## Arsenic-doped crystals that contain sulfur compared by substitution energy and distance to the site's neighbours

Calculations with MACE-MPA-0+D3(BJ) in MACE give the substitution energy and distance to the site's neighbours shown here. The set holds 9 arsenic-doped crystals that contain sulfur.

| crystal | crystal structure | defect | substitution energy (eV) | mean distance to neighbours (Å) |
|---|---|---|---|---|
| Li8S3O | Pm-3m | As-doped, cell of 48 atoms | 3.7 | 2.506 |
| ZrHfSeS3 | P3m1 | As-doped, cell of 36 atoms | 2.1 | 2.683 |
| Mg3SeS2 | P-3m1 | As-doped, cell of 24 atoms | 2.1 | 2.625 |
| Ga3InS4 | P3m1 | As-doped, cell of 32 atoms | 1.9 | 2.567 |
| Ga2SeS | R3m | As-doped, cell of 32 atoms | 1.6 | 2.427 |
| SiSnS4 | P-4m2 | As-doped, cell of 24 atoms | 1.5 | 2.374 |
| W2Te2SeS | P3m1 | As-doped, cell of 24 atoms | 1.4 | 2.529 |
| MoTeS | P-3m1 | As-doped, cell of 24 atoms | 1.3 | 2.563 |
| Sb2S3 | R-3m | As-doped, −0.5% biaxial strain in the (0001) plane, cell of 35 atoms | 1.1 | 2.857 |

As-doped Sb2S3 has the largest distance to the site's neighbours in the table, at 2.857 Å. As-doped SiSnS4 has the smallest distance to the site's neighbours, at 2.374 Å. No clear link between substitution energy and distance to the site's neighbours appears here. The defects are neutral. Their energies are for atoms exchanged with the pure elements.